The table collects calculated density of states near the Fermi level and layer spacing for 6 sheets that contain gallium. The method was PBE+D3(BJ), and the program GPAW 26.7.0.

```
crystal	form	DOS within 0.2 eV of the Fermi level (states/eV per atom)	layer spacing (Å)
GaIn2S4	2 layers	0.42	12.6174
GaInSe3	3 layers	0.08	9.5544
GaIn2Te4	2 layers	0.49	14.2965
GaIn2Se4	2 layers	0.45	13.2829
GaTlTeSe	3 layers	0.09	8.3122
GaAuS2	4 layers	0.24	6.2632
```

Looking down the column for density of states near the Fermi level, we find the highest value for GaIn2Te4 (0.49 states/eV per atom) and the lowest for GaInSe3 (0.08 states/eV per atom). There is a tendency for layer spacing and density of states near the Fermi level to go together: a larger layer spacing generally comes with a higher density of states near the Fermi level. Not every pair fits, however. For GaInSe3 and GaAuS2 the layer spacing is 9.5544 Å and 6.2632 Å, and the density of states near the Fermi level is 0.08 states/eV per atom and 0.24 states/eV per atom, so the larger layer spacing here goes with the lower density of states near the Fermi level. The mean density of states near the Fermi level is 0.21 states/eV per atom for the 3 crystals that contain selenium and 0.38 states/eV per atom for the rest of the table.